## Point defects in crystals that contain gallium and their change in volume per atom and distance to the site's neighbours

Using GPAW at the PBE+D3 level, we obtain the change in volume per atom and distance to the site's neighbours for 10 point defects in crystals that contain gallium. The table below summarizes them.

| crystal | crystal structure | defect | change in volume (%) | mean distance to neighbours (Å) |
|---|---|---|---|---|
| AlGa2N3 | P3m1 | C-doped, cell of 24 atoms | 1.3 | 1.99 |
| Al2GaInN4 | Pm | 25% C | 3.7 | 2.05 |
| GaAlN2 | R-3m | 12.5% C | 1.8 | 2.09 |
| GaN | wurtzite | P-doped, cell of 36 atoms | 3.4 | 2.24 |
| Ga4AsP3 | R-3m | Si-doped, cell of 32 atoms | -0.4 | 2.39 |
| Ga2SeS | R3m | 12.5% Cd | 0.8 | 2.53 |
| GaAlP2 | P3m1 | 16.7% Se | 4.1 | 2.54 |
| Ga3InS4 | P3m1 | 25% Cl | -0.8 | 2.62 |
| GaP | zinc blende | Pb-doped, cell of 32 atoms | 2.8 | 2.66 |
| Ga2AsP | R3m | 14.3% Te | 2.8 | 2.69 |

In this table the distance to the site's neighbours and the change in volume per atom show no clear relation. The distance to the site's neighbours hardly separates Ga2SeS with 12.5% Cd from GaAlP2 with 16.7% Se (2.53 Å against 2.54 Å), but the change in volume per atom does: 0.8 % for Ga2SeS with 12.5% Cd, 4.1 % for GaAlP2 with 16.7% Se.